We start from a table of 9 films with (11-20) faces. The columns give the ionisation energy, band gap and electron affinity, which were obtained from RPBE calculations run in VASP 6.6.1. The atomic positions and cell shapes were taken from a relaxation with PBE.

```
crystal          crystal structure             film  ionisation energy (eV)  band gap (eV)  electron affinity (eV)
GeSn2C(11-20)                  R3m            7.9 Å                    4.11            0.2                     3.9
GeTe(11-20)                    R3m           16.9 Å                    4.64            0.7                     4.0
Ge3Sn(11-20)                   R3m  6.4 Å, H-capped                    4.60            1.0                     3.6
SiGe5(11-20)                  P3m1  8.1 Å, H-capped                    4.47            1.1                     3.4
GaAs(11-20)               wurtzite           10.1 Å                    5.03            1.2                     3.9
GaInSbAs(11-20)                R3m            4.4 Å                    4.96            1.3                     3.6
MgZnSeS(11-20)                P3m1            4.1 Å                    6.23            3.2                     3.1
SrCaBr4(11-20)                R-3m            7.8 Å                    5.58            3.6                     2.0
Rb2SnF6(11-20)               P-3m1            9.3 Å                    8.01            5.0                     3.0
```

Now compare band gap with ionisation energy. On the whole, the crystals with a larger band gap are also the ones whose ionisation energy is higher. An exception appears with SiGe5(11-20) and GeTe(11-20). Although SiGe5(11-20) has the larger band gap (1.1 eV against 0.7 eV), its ionisation energy of 4.47 eV is lower than the 4.64 eV of GeTe(11-20). Reading down the ionisation energy column, Rb2SnF6(11-20) has the highest value at 8.01 eV, and GeSn2C(11-20) has the lowest at 4.11 eV.